**Crystals of space group Pmm2 that contain carbon and their volume per atom, formation energy and density**

The table lists the volume per atom, formation energy and density of 8 crystals of space group Pmm2 that contain carbon. All values were calculated with PBE in VASP.

<table>
<tr><th>crystal</th><th>volume per atom (Å³)</th><th>formation energy (eV/atom)</th><th>density (g/cm³)</th></tr>
<tr><td>VWC2</td><td>10.0</td><td>−0.136</td><td>10.78</td></tr>
<tr><td>Ti2Ta2CN3</td><td>10.4</td><td>−1.242</td><td>10.24</td></tr>
<tr><td>Nb3VCN3</td><td>10.5</td><td>−0.894</td><td>7.60</td></tr>
<tr><td>TaW2MoC4</td><td>10.8</td><td>−0.207</td><td>13.35</td></tr>
<tr><td>NbWC2</td><td>11.1</td><td>−0.182</td><td>11.29</td></tr>
<tr><td>TaWC2</td><td>11.1</td><td>−0.198</td><td>14.58</td></tr>
<tr><td>Ta3NbC4</td><td>11.6</td><td>−0.224</td><td>12.20</td></tr>
<tr><td>HfTaCN</td><td>11.9</td><td>−0.732</td><td>13.46</td></tr>
</table>

The density is highest for TaWC2 (14.58 g/cm³) and lowest for Nb3VCN3 (7.60 g/cm³). Crystals with a higher density mostly have a larger volume per atom. The tendency does not hold for VWC2 and Nb3VCN3. The density of VWC2 is higher (10.78 g/cm³, against 7.60 g/cm³ for Nb3VCN3). Its volume per atom is smaller (10.0 Å³, against 10.5 Å³). The density follows from two numbers: mean atomic mass and volume per atom. Take their ratio. With u and Å³, multiply by 1.6605 for g/cm³. Consider VWC2 10.78 g/cm³, NbWC2 11.29 g/cm³, TaWC2 14.58 g/cm³. One element goes down a group from each crystal to the next. The density rises every time. Mean density of the 5 crystals that contain tantalum: 12.77 g/cm³. Mean density of the others: 9.89 g/cm³.